We ran HSE06@PBE calculations in GPAW for 13 crystals that contain tellurium. The table shows the resulting minimum direct gaps. Before the calculations, the structures were relaxed with PBE. Unlike the other columns, the mean atomic mass follows directly from the formula.

```
crystal,structure,mean atomic mass (u),minimum direct gap (eV)
TeO2,P2_12_12_1,53.20,4.37
MgZn2Te3,Pmm2,89.64,2.15
B2Te5,I4/m,94.23,1.59
ZrPbTe3,P4mm,136.24,1.28
NaSbTeSe,R3m,87.83,1.65
Na4CaTe2Cl2,I4/mmm,50.90,2.11
NaTeH6O6F,R3,18.11,5.69
MgTe,NiAs type,75.95,2.58
BaAl4PbTe8,P422,105.23,2.31
LiSbTe2,R3m,95.97,0.94
La2ZnP2Te,P-6m2,88.79,2.42
Sb2Te2S,C2/m,106.16,0.41
Pb4TeS3,C2/m,131.57,0.97
```

NaTeH6O6F has the largest minimum direct gap, at 5.69 eV. Sb2Te2S has the smallest minimum direct gap, at 0.41 eV. Crystals with a higher mean atomic mass mostly have a smaller minimum direct gap. The trend fails for BaAl4PbTe8 and NaSbTeSe. BaAl4PbTe8 has the higher mean atomic mass of the two, 105.23 u against 87.83 u. Still, its minimum direct gap is larger, at 2.31 eV against 1.65 eV.